This table summarizes maximum atomic spin moment, density of states near the Fermi level and Fermi velocity of 8 crystals that contain platinum, as computed at the revPBE level with FLEUR. Crystal structures were relaxed beforehand with PBEsol. Unlike the other columns, the mean atomic mass comes from the formula alone.

```
crystal           max. spin moment of an atom (μB)  DOS within 0.2 eV of the Fermi level (states/eV per atom)  mean atomic mass (u)  mean Fermi velocity (×10⁵ m/s)
FePt (CsCl type)                               3.0                                                       1.29                125.46                           3.291
FeNiPdPt (Pmmm)                                3.2                                                       0.82                104.01                           3.238
Cu2PtRh (I-4m2)                                0.3                                                       1.21                106.27                           2.010
CoCuPt (P3m1)                                  1.8                                                       0.91                105.85                           3.757
NiCuPt (P3m1)                                  0.6                                                       1.16                105.77                           3.195
CoNiPtRu (Pmmm)                                1.5                                                       1.53                103.44                           2.791
FeNiPt2 (P4/mmm)                               3.2                                                       0.79                126.17                           3.733
NiPtRhRu (Pmmm)                                0.0                                                       1.73                114.44                           2.834
```

The 3 crystals that contain iron have a mean maximum atomic spin moment of 3.1 μB, the others 0.8 μB. A higher density of states near the Fermi level mostly goes with a smaller maximum atomic spin moment, though not in every case. This does not hold for FePt and NiCuPt: FePt has the higher density of states near the Fermi level (1.29 states/eV per atom against 1.16 states/eV per atom), but its maximum atomic spin moment is larger (3.0 μB against 0.6 μB). No conclusion on whether these crystals can be made follows from the calculations, and some have never been made.